For 8 crystals that contain calcium, we calculated the band gaps with PBE0@PBE as implemented in GPAW 26.7.0. The geometries come from an earlier relaxation with PBEsol. Unlike the other columns, the mean atomic mass was not calculated but taken from the formula.

<table>
<tr><th>crystal</th><th>structure</th><th>band gap (eV)</th><th>mean atomic mass (u)</th></tr>
<tr><td>CaCd2P2</td><td>P-3m1</td><td>2.338</td><td>65</td></tr>
<tr><td>Ca3AsBr3</td><td>Pm-3m</td><td>3.307</td><td>62</td></tr>
<tr><td>BaCa2S3</td><td>P-3m1</td><td>3.693</td><td>52</td></tr>
<tr><td>CaHf2PbO6</td><td>Pmm2</td><td>5.394</td><td>70</td></tr>
<tr><td>Sr2CaTeO6</td><td>C2/m</td><td>5.964</td><td>44</td></tr>
<tr><td>CaZnC2O6</td><td>R-3</td><td>7.022</td><td>23</td></tr>
<tr><td>SrCaGa2H2F8</td><td>I4/mmm</td><td>7.182</td><td>30</td></tr>
<tr><td>CaLi2SiO4</td><td>P3_121</td><td>7.449</td><td>18</td></tr>
</table>

Across the table, the band gap spans from 2.338 eV for CaCd2P2 up to 7.449 eV for CaLi2SiO4. On the whole, the mean atomic mass and the band gap move in opposite directions, with a higher mean atomic mass mostly matching a smaller band gap. A departure from this pattern appears for CaHf2PbO6 and Ca3AsBr3. The mean atomic mass is higher for CaHf2PbO6 (70 u) than for Ca3AsBr3 (62 u), yet the band gap is larger for CaHf2PbO6 (5.394 eV) than for Ca3AsBr3 (3.307 eV). A mean band gap of 6.457 eV is found for the 4 crystals that contain oxygen, while the other crystals average 4.130 eV.